Listed here are 10 crystals with the zinc-blende structure with their volume per atom and density, as calculated with PBE in the unnamed plane-wave code. The column of mean atomic mass needs no calculation, since the formula fixes it.

| crystal | volume per atom (Å³) | density (g/cm³) | mean atomic mass (u) |
|---|---|---|---|
| TiB | 15.2 | 3.2 | 29.3 |
| SeS | 27.9 | 3.3 | 55.5 |
| AlRu | 21.2 | 5.0 | 64.0 |
| MnAs | 22.8 | 4.7 | 64.9 |
| BeI | 27.6 | 4.1 | 68.0 |
| TaF | 15.0 | 11.1 | 100.0 |
| IrC | 12.3 | 13.7 | 102.1 |
| PtS | 19.9 | 9.5 | 113.6 |
| PtSe | 23.1 | 9.8 | 137.0 |
| PtTe | 27.4 | 9.8 | 161.3 |

A higher density mostly goes with a higher mean atomic mass in this table. Compare IrC and PtTe. Although the density of IrC (13.7 g/cm³) is higher than that of PtTe (9.8 g/cm³), the mean atomic mass of IrC (102.1 u) is lower than that of PtTe (161.3 u). The lower density of PtTe comes from its larger volume per atom, 27.4 Å³ compared with 12.3 Å³ for IrC, which outweighs the heavier atoms. Of the crystals listed, IrC has the highest density, 13.7 g/cm³, and TiB the lowest, 3.2 g/cm³.

PBE usually gives volumes slightly larger than measured, and so densities slightly too low.